Band gap and volume per atom of crystals that contain thallium

For 13 crystals that contain thallium I ran PBEsol calculations in Quantum ESPRESSO to get the band gap and volume per atom. The values are in the table.

```
crystal      structure  band gap (eV)  volume per atom (Å³)
AlTlF4          P4/mmm           4.16                13.963
Tl4PbI6           Pbam           1.99                37.750
TlPbI2Br        P4/mmm           1.08                44.514
Tl2SnAs2S6         P-3           0.95                24.820
Tl3SbBr6         Fm-3m           0.56                38.120
AlTlP2             R3m           0.44                23.470
TlCu2Se2        I4/mmm           0.00                19.992
Ca3TlCd2         P-3m1           0.00                27.025
LaTl3       Cu3Au type           0.00                27.426
TlAgSe2          I-42d           0.00                28.406
Sc6TlSnB2        Fm-3m           0.00                19.622
YMgTl            P-62m           0.00                24.629
Sc2TlP3          P-6m2           0.00                19.865
```

The volume per atom runs from 13.963 Å³ for AlTlF4 up to 44.514 Å³ for TlPbI2Br. The volume per atom does not follow the band gap in any obvious way here.

A caveat: calculations of this kind don't show which of these crystals can be made, and a few exist only in theory.